**The band gap and electron affinity of films that contain titanium**

The band gap and electron affinity of 11 films that contain titanium are given in the table below. None of these values is measured: each was calculated with HSE06 in VASP 6.6.1. Prior to the calculations reported here, each structure was relaxed with r2SCAN.

| crystal | crystal structure | film | band gap (eV) | electron affinity (eV) |
|---|---|---|---|---|
| HfTiS4(010) | Cmmm | 16.8 Å | 0.958 | 5.7 |
| HfTiSe4(010) | P2_1/m | 7.7 Å | 1.582 | 4.9 |
| TiSnS4(110) | Imma | 5.0 Å | 1.834 | 4.8 |
| TiGeO4(001) | P2_1/c | 4.9 Å | 4.080 | 4.1 |
| TiO2(010) | Pbcn | 8.4 Å | 4.133 | 4.0 |
| TiRhAs(110) | half-Heusler | 4.1 Å | 0.954 | 3.5 |
| Li2TiF6(001) | P4_2/mnm | 18.1 Å | 6.702 | 3.3 |
| SrCaTi2O6(100) | I-42m | 10.8 Å | 4.029 | 3.2 |
| ZrTiO4(001) | C2/m | 14.4 Å | 4.157 | 3.1 |
| ThTi2O6(010) | C2/m | 7.6 Å | 4.754 | 2.7 |
| Sr2ZrTiO6(100) | I4/m | 5.6 Å | 5.057 | 1.4 |

- In most cases a larger band gap goes with a smaller electron affinity.
- TiSnS4(110) goes against this. Its band gap is larger than that of TiRhAs(110) (1.834 eV against 0.954 eV), yet its electron affinity is larger (4.8 eV against 3.5 eV).
- A further exception is found with TiO2(010) and SrCaTi2O6(100). Here TiO2(010) has the larger band gap (4.133 eV against 4.029 eV), yet its electron affinity is larger than that of SrCaTi2O6(100) (4.0 eV against 3.2 eV).
- With nearly equal band gap, 0.958 eV for HfTiS4(010) and 0.954 eV for TiRhAs(110), the two crystals still have a clearly different electron affinity, 5.7 eV and 3.5 eV.